Calculated minimum direct gap, Debye temperature, longitudinal speed of sound and Poisson's ratio of crystals of space group I-4

The table below lists the minimum direct gap, Debye temperature, longitudinal speed of sound and Poisson's ratio of 7 crystals of space group I-4, as calculated with PBE in GPAW.

| crystal | minimum direct gap (eV) | elastic Debye temperature (K) | longitudinal speed of sound (km/s) | Poisson's ratio |
|---|---|---|---|---|
| CaGa2Se4 | 2.2 | 172.0 | 2.90 | 0.293 |
| Ga2CdTe4 | 1.1 | 173.9 | 2.93 | 0.247 |
| Ga2CdSe4 | 1.4 | 213.3 | 3.38 | 0.256 |
| AlGaAg2Te4 | 0.6 | 186.9 | 3.46 | 0.323 |
| ZnAg2SiSe4 | 0.8 | 207.5 | 3.77 | 0.350 |
| SiGeS4 | 2.5 | 279.8 | 4.05 | 0.207 |
| Ga2CdS4 | 2.1 | 272.3 | 4.15 | 0.260 |

The longitudinal speed of sound and the Debye temperature are seen to rise together in most cases, so that crystals with a higher longitudinal speed of sound tend to show a higher Debye temperature. Exceptions do occur. For AlGaAg2Te4, a longitudinal speed of sound of 3.46 km/s is found together with a Debye temperature of 186.9 K, and for Ga2CdSe4, a longitudinal speed of sound of 3.38 km/s together with a Debye temperature of 213.3 K. Thus AlGaAg2Te4 has the higher longitudinal speed of sound, but its Debye temperature is lower.